For 9 crystals of space group I4/mmm, the density of states near the Fermi level, mean nearest-neighbour distance and c-axis product of resistivity and mean free path were calculated with PBE, using VASP. The results are given in the following table.

| crystal | DOS within 0.2 eV of the Fermi level (states/eV per atom) | mean nearest-neighbour distance (Å) | c-axis product of resistivity and mean free path (×10⁻¹⁶ Ω m²) |
|---|---|---|---|
| SrRu2As2 | 0.36 | 2.6254 | 22.0 |
| YAu2 | 0.38 | 3.0045 | 13.6 |
| Al3Os2 | 0.40 | 2.5798 | 40.2 |
| NbNi3 | 0.44 | 2.5713 | 19.9 |
| LuNi2P2C | 0.51 | 2.0322 | 12.8 |
| ScCo2Si2 | 0.53 | 2.3773 | 10.4 |
| YCo2Si2 | 0.58 | 2.4207 | 11.0 |
| LaCo2Si2 | 0.80 | 2.4640 | 9.1 |
| IrRu4 | 1.04 | 2.6811 | 5.4 |

The largest c-axis product of resistivity and mean free path in the table is that of Al3Os2, at 40.2 ×10⁻¹⁶ Ω m², and the smallest is that of IrRu4, at 5.4 ×10⁻¹⁶ Ω m². The data indicate that a smaller c-axis product of resistivity and mean free path is usually found alongside a higher density of states near the Fermi level.

Al3Os2 and SrRu2As2 do not follow the tendency. The density of states near the Fermi level is 0.40 states/eV per atom for Al3Os2 and 0.36 states/eV per atom for SrRu2As2, so higher for Al3Os2, while the c-axis product of resistivity and mean free path of Al3Os2 (40.2 ×10⁻¹⁶ Ω m²) is larger than that of SrRu2As2 (22.0 ×10⁻¹⁶ Ω m²). For the series ScCo2Si2 10.4 ×10⁻¹⁶ Ω m², YCo2Si2 11.0 ×10⁻¹⁶ Ω m², LaCo2Si2 9.1 ×10⁻¹⁶ Ω m², with one element changing down a group, the c-axis product of resistivity and mean free path is not monotonic.